This entry collects band gaps for 10 crystals that contain indium. The values come from PBE+D2 calculations carried out in Quantum ESPRESSO. These calculations start from structures that had already been relaxed with PBEsol. The mean atomic mass column is derived from the formula, not from the calculations. Measured band gaps are generally larger than those obtained with PBE+D2.

| crystal | structure | band gap (eV) | mean atomic mass (u) |
|---|---|---|---|
| NbInO4 | P2/c | 3.295 | 45.29 |
| ScInN2 | R-3m | 1.895 | 46.95 |
| ScIn3N4 | P-43m | 1.194 | 55.68 |
| InAlN2 | Pmn2_1 | 1.134 | 42.45 |
| GaInS3 | R32 | 0.457 | 56.14 |
| InAgO2 | P6_3/mmc | 0.366 | 63.67 |
| AlInSbP | Pmm2 | 0.309 | 73.63 |
| InCu | P4/mmm | 0.000 | 89.18 |
| Sr2In3As3 | P4mm | 0.000 | 93.06 |
| In8As7P | I-42m | 0.000 | 92.12 |

There is a broad tendency for the mean atomic mass to fall as the band gap rises, with some exceptions. The tendency does not hold for ScInN2 and InAlN2. Although ScInN2 has a larger band gap (1.895 eV, against 1.134 eV for InAlN2), its mean atomic mass of 46.95 u is higher than the 42.45 u of InAlN2.